The table lists surface energy and mean nearest-neighbour distance for 13 films that contain silicon, calculated with MACE-MPA-0 in MACE 0.3.16.

```
crystal	crystal structure	film	surface energy (J/m²)	mean nearest-neighbour distance (Å)
SiGePbC(11-20)	P3m1	5.7 Å	0.71	2.072
HfPtSi2(010)	Pmc2_1	20.4 Å	2.27	2.537
WMo2Si6(001)	Immm	9.6 Å	2.66	2.553
SiO2(001)	rutile	9.4 Å	2.63	1.734
SiGe2Pb(100)	Pmn2_1	6.3 Å	0.51	2.503
NiPdSi4(11-20)	R-3m	3.9 Å	1.09	2.319
LaMnSi(100)	P4/nmm	4.0 Å	1.18	2.497
NbSiAs(100)	P4/nmm	8.7 Å	1.87	2.595
MoSiC2(11-20)	P6_3mc	4.6 Å	2.12	1.873
Ni2SiGe(010)	Pmc2_1	17.2 Å	1.86	2.308
NiIrRuSi6(100)	Imm2	7.8 Å	1.32	2.373
SrSi2(110)	I4_1/amd	14.0 Å	0.67	2.601
La2Si3N4O3(100)	P-42_1m	7.8 Å	1.96	1.764
```

The surface energy varies without clear regard to the mean nearest-neighbour distance. HfPtSi2(010) and SiGe2Pb(100) match closely in mean nearest-neighbour distance, at 2.537 Å and 2.503 Å, while their surface energy values, 2.27 J/m² and 0.51 J/m², are clearly apart. Separating the 3 crystals that contain germanium gives a mean surface energy of 1.03 J/m² for them and 1.78 J/m² for the rest.